Table of maximum gap near the Fermi level, change in volume per atom and distance to the site's neighbours for point defects in crystals that contain sulfur

The table below lists the maximum gap near the Fermi level, change in volume per atom and distance to the site's neighbours of 9 point defects in crystals that contain sulfur, all calculated with PBE+D3(BJ) in GPAW.

\begin{tabular}{lrrrrr}
\hline
crystal & crystal structure & defect & max. gap near the Fermi level (eV) & change in volume (\%) & mean distance to neighbours (Å) \\
\hline
Ga4Se3S & P3m1 & 6.25\% Zn, +2\% biaxial strain in the (0001) plane & 0.412 & -1.65 & 2.40 \\
MoSeS & P3m1 & I-doped, cell of 36 atoms & 0.421 & 0.97 & 2.77 \\
W2Se3S & Pmn2\_1 & 16.7\% Sb & 0.480 & 2.35 & 2.82 \\
Sn2SeS3 & P3m1 & 8.33\% I & 0.500 & 4.58 & 3.02 \\
MoS2 & P6\_3/mmc & Ta-doped, cell of 24 atoms & 0.528 & 0.49 & 2.43 \\
WMoSe2S2 & Pm & 12.5\% Cl & 0.622 & -1.23 & 2.49 \\
WSeS & Cm & 25\% As & 0.647 & -1.00 & 2.56 \\
WS2 & P6\_3/mmc & As-doped, cell of 24 atoms & 0.655 & -0.12 & 2.53 \\
W2SeS3 & P3m1 & 12.5\% V & 0.663 & -1.02 & 2.36 \\
\hline
\end{tabular}

The largest distance to the site's neighbours belongs to Sn2SeS3 with 8.33% I (3.02 Å), the smallest distance to the site's neighbours to W2SeS3 with 12.5% V (2.36 Å). Crystals with a larger distance to the site's neighbours tend to have a larger change in volume per atom as well, though this is not a strict rule. An example that breaks the trend is WSeS with 25% As, which has a larger distance to the site's neighbours than Ta-doped MoS2 (2.56 Å and 2.43 Å) but a change in volume per atom that is smaller (-1.00 % and 0.49 %).